This brief collects calculated values of density, mean nearest-neighbour distance and formation energy for 17 crystals that contain niobium. All calculations were done with r2SCAN in VASP 6.6.1.

```
crystal,structure,density (g/cm³),mean nearest-neighbour distance (Å),formation energy (eV/atom)
Hf2Ti2NbC5,Imm2,8.89,2.21,-1.024
Ta5NbN6,Pmm2,13.83,2.22,-1.357
HfTa6NbC4,Cm,13.77,2.20,-0.719
TaNb3Rh12,Im-3m,12.14,2.74,-0.592
NbAl5,P6_322,3.95,2.79,-0.235
NbVMo2Se8,P2/m,6.64,2.51,-0.555
NbVBi2O8,I-4m2,6.35,1.88,-2.185
NbO2,C2/m,5.11,1.93,-2.804
HfTiTa4Nb4C10,P2/m,10.66,2.22,-0.803
TiNbN2,Pmm2,6.79,2.18,-1.469
Ta2Nb2CN3,I4/mmm,11.53,2.19,-1.008
Ti5NbN6,P-3m1,5.92,2.12,-1.844
YScNb2O8,P2,5.15,1.95,-3.441
TiNb2MoN4,P3m1,7.72,2.18,-1.195
Ti2TaNbN4,R3m,8.71,2.14,-1.534
Nb2PtIrMo4,Pm,12.40,2.57,-0.241
NbAlC2,P4/mmm,5.68,2.19,-0.177
```

On the whole, the formation energy and the mean nearest-neighbour distance rise together: a higher formation energy mostly goes with a larger mean nearest-neighbour distance. One exception is NbAlC2. Its formation energy of -0.177 eV/atom is higher than the -1.357 eV/atom of Ta5NbN6, but its mean nearest-neighbour distance, 2.19 Å, is smaller than that of Ta5NbN6, 2.22 Å.